## Band gaps of crystals of space group Fm-3m

For 6 crystals of space group Fm-3m, the table gives the band gaps as calculated with PBEsol in Quantum ESPRESSO. Before these calculations, the structures were relaxed with LDA. The mean atomic mass requires no calculation beyond the formula.

| crystal | band gap (eV) | mean atomic mass (u) |
|---|---|---|
| La2TiVO6 | 0.0 | 47.3 |
| Cs2LiYF6 | 7.9 | 47.6 |
| La2TiMnO6 | 0.0 | 47.7 |
| Cs2NaYF6 | 7.5 | 49.2 |
| Cs2KYF6 | 7.0 | 50.8 |
| Cs2RbYF6 | 6.5 | 55.4 |

The values Cs2LiYF6 7.9 eV, Cs2NaYF6 7.5 eV, Cs2KYF6 7.0 eV, Cs2RbYF6 6.5 eV show the band gap falling at every step down the group. Between the mean atomic mass and the band gap there is no clear relation in this data. With mean atomic mass values of 47.3 u and 47.6 u, La2TiVO6 and Cs2LiYF6 are nearly alike in this respect, yet their band gap is 0.0 eV and 7.9 eV, respectively.